### Values of mean nearest-neighbour distance and formation energy in crystals of space group C2/m

The mean nearest-neighbour distance and formation energy in this table rest on calculations with r2SCAN in the unnamed code and cover 9 crystals of space group C2/m. Unlike the other columns, the mean atomic mass follows directly from the formula, not from the calculations.

<table>
<tr><th>crystal</th><th>mean nearest-neighbour distance (Å)</th><th>mean atomic mass (u)</th><th>formation energy (eV/atom)</th></tr>
<tr><td>Si4Sn</td><td>2.395</td><td>46.21</td><td>0.090</td></tr>
<tr><td>ReW7</td><td>2.732</td><td>184.14</td><td>0.014</td></tr>
<tr><td>Ti3NbMn4</td><td>2.563</td><td>57.03</td><td>-0.061</td></tr>
<tr><td>CsCu3S2</td><td>2.470</td><td>64.61</td><td>-0.586</td></tr>
<tr><td>Ti6C5</td><td>2.082</td><td>31.57</td><td>-1.044</td></tr>
<tr><td>W2S3O3</td><td>2.005</td><td>63.98</td><td>-1.212</td></tr>
<tr><td>NaLi3H8Cl4O4</td><td>1.447</td><td>12.88</td><td>-1.469</td></tr>
<tr><td>ZrHfCN</td><td>2.291</td><td>73.93</td><td>-1.573</td></tr>
<tr><td>Ti3Al2N5</td><td>2.041</td><td>26.76</td><td>-1.641</td></tr>
</table>

In most pairs of crystals, the one with the larger mean nearest-neighbour distance also has the higher formation energy. One exception involves Ti3NbMn4 and Si4Sn. The mean nearest-neighbour distance of Ti3NbMn4 (2.563 Å) exceeds that of Si4Sn (2.395 Å), while its formation energy (-0.061 eV/atom) is lower than that of Si4Sn (0.090 eV/atom).

Likewise, ZrHfCN has a larger mean nearest-neighbour distance than W2S3O3 (2.291 Å against 2.005 Å) and still a lower formation energy (-1.573 eV/atom against -1.212 eV/atom). At 0.090 eV/atom, the formation energy of Si4Sn is the highest in the table. The lowest formation energy belongs to Ti3Al2N5, with -1.641 eV/atom.